A table of computed effective hole mass, volume per atom and effective electron mass for crystals that contain tin

This table gives computed effective hole mass, volume per atom and effective electron mass for 13 crystals that contain tin. The calculations used PBE as implemented in VASP 6.6.1. Unlike the other columns, the mean atomic mass comes from the formula.

| crystal | structure | hole mass (mₑ) | volume per atom (Å³) | mean atomic mass (u) | electron mass (mₑ) |
|---|---|---|---|---|---|
| MgSnN2 | I-42d | 0.344 | 14.325 | 43 | 0.129 |
| Cs2Sn2Br3Cl3 | Pmmm | 0.082 | 38.223 | 85 | 0.134 |
| GeSnC2 | P6_3mc | 0.315 | 14.322 | 54 | 0.146 |
| GeSn3O8 | Cmmm | 1.489 | 11.868 | 46 | 0.161 |
| Rb2CaSnBr6 | P4/mmm | 0.148 | 39.193 | 81 | 0.200 |
| GeSnTeS | R3m | 0.170 | 27.009 | 88 | 0.265 |
| Si2GeSnO8 | Imm2 | 1.387 | 9.658 | 31 | 0.286 |
| HfSnPb2O6 | P4mm | 0.717 | 14.367 | 81 | 0.356 |
| SnSiO4 | P-3m1 | 2.421 | 22.342 | 35 | 0.430 |
| SrSn2PbO6 | I-42m | 1.512 | 13.879 | 63 | 0.441 |
| MgGeSn2N4 | C2 | 0.836 | 15.155 | 49 | 0.462 |
| MgZn5Sn2Te8 | P3m1 | 0.471 | 33.641 | 101 | 0.637 |
| Sc2SiSnO7 | Cm | 2.124 | 13.306 | 32 | 0.649 |

- The volume per atom reaches its maximum of 39.193 Å³ for Rb2CaSnBr6. Its minimum, 9.658 Å³, belongs to Si2GeSnO8.
- A higher mean atomic mass usually goes with a larger volume per atom in this set.
- An exception appears for SrSn2PbO6 and SnSiO4. Their mean atomic masses are 63 u and 35 u, so the mean atomic mass of SrSn2PbO6 is higher. Their volumes per atom are 13.879 Å³ and 22.342 Å³, so the volume per atom of SrSn2PbO6 is smaller.
- The 6 crystals that contain oxygen have a mean volume per atom of 14.237 Å³. The remaining crystals average 25.981 Å³.